Using UPET at the PET-OMat-S level, we have calculated the isotopically pure lattice thermal conductivity at 300 K and estimated Vickers hardness of 12 crystals of space group I-4m2. The results are collected in the table below.

```
crystal      lattice thermal conductivity at 300 K, single isotopes (W/(m K))  estimated Vickers hardness (GPa)
GaIn2Sb3                                                                 8.06                               2.9
AlGa2In2Sb5                                                              9.74                               3.4
In2BP3                                                                   9.95                               5.8
AlGa2AsP2                                                               25.58                               6.8
Al3Sb2As                                                                28.18                               4.7
AlGa2In2P5                                                              30.99                               5.9
GaIn2P3                                                                 39.70                               5.4
Al3As2P                                                                 45.30                               6.3
GaB2SbAs2                                                               50.60                               9.3
AlIn2N3                                                                 66.09                              10.5
AlGa2In2N5                                                              75.56                              12.4
Ga2InN3                                                                 85.34                              12.7
```

Ga2InN3 shows the highest estimated Vickers hardness of the set (12.7 GPa). At the other end lies GaIn2Sb3, with 2.9 GPa. On the whole, the data show a positive tendency, with a higher estimated Vickers hardness mostly found alongside a higher isotopically pure lattice thermal conductivity at 300 K.

One exception is GaIn2P3 relative to AlGa2AsP2. The isotopically pure lattice thermal conductivity at 300 K is 39.70 W/(m K) for GaIn2P3 and 25.58 W/(m K) for AlGa2AsP2, but the estimated Vickers hardness of GaIn2P3, 5.4 GPa, is lower than the 6.8 GPa of AlGa2AsP2. Likewise, Al3Sb2As exceeds In2BP3 in isotopically pure lattice thermal conductivity at 300 K, with a higher value of 28.18 W/(m K) against 9.95 W/(m K), whilst its estimated Vickers hardness of 4.7 GPa is lower than the 5.8 GPa obtained for In2BP3.